## Single layers and their calculated mean nearest-neighbour distance and effective electron mass

This table reports calculated mean nearest-neighbour distance and effective electron mass for 8 single layers. The calculations used PBEsol in VASP 6.6.1.

```
crystal    mean nearest-neighbour distance (Å)  electron mass (mₑ)
PtTeS                                   2.5098               0.949
Bi5SbTe9                                3.0553               0.088
Hf2SnS5O                                2.3574               0.395
Hf2SnS3O3                               2.1962               1.137
Sn2SeS3                                 2.5917               0.347
GeBi2Te4                                3.0011               0.099
GeBiSbTe4                               2.9706               0.092
MgSnSeS                                 2.5399               0.206
```

Among the entries, the largest effective electron mass belongs to Hf2SnS3O3, at 1.137 mₑ, and the smallest to Bi5SbTe9, at 0.088 mₑ. In most cases, the mean nearest-neighbour distance is smaller where the effective electron mass is larger. The tendency does not hold for PtTeS relative to Hf2SnS5O: with 0.949 mₑ against 0.395 mₑ, PtTeS has the larger effective electron mass, but its mean nearest-neighbour distance of 2.5098 Å is larger than that of Hf2SnS5O, 2.3574 Å. The 5 crystals that contain sulfur have a mean effective electron mass of 0.607 mₑ, the others one of 0.093 mₑ.